Using the unnamed code with PBE, we computed the density, mean nearest-neighbour distance and maximum zone-centre phonon frequency without LO shift of 12 crystals that contain magnesium. The table gives the values.

```
crystal	density (g/cm³)	mean nearest-neighbour distance (Å)	max. phonon at Γ, no LO shift (cm⁻¹)
MgS2 (P6_3/mmc)	2.33	2.2771	492.61
KMgP (P4/nmm)	2.06	2.9040	334.34
MgGeAs2 (Pna2_1)	4.00	2.4985	280.88
Mg3Ir (P6_3/mmc)	6.26	2.8079	365.80
CaMgNb2P4 (P4/mmm)	4.31	2.6026	445.07
MgTe (wurtzite)	3.66	2.8175	253.95
RbMg2AsSe (I-4m2)	2.90	2.6995	308.65
Mg6Zn2GaN (P4/mmm)	2.87	2.4346	631.22
MgGeP2 (Pna2_1)	2.91	2.3929	372.66
Mg2As2O7 (C2/m)	3.82	1.7683	931.81
MgCdSe2 (R3m)	4.32	2.6193	268.02
Mg2BrCl3 (P-6m2)	2.36	2.4703	329.60
```

Across the table, the density gave no clear indication of the maximum zone-centre phonon frequency without LO shift. Although their densities were close, 2.90 g/cm³ for RbMg2AsSe and 2.87 g/cm³ for Mg6Zn2GaN, the maximum zone-centre phonon frequency without LO shift differed clearly: 308.65 cm⁻¹ against 631.22 cm⁻¹. The density was highest for Mg3Ir (6.26 g/cm³) and lowest for KMgP (2.06 g/cm³).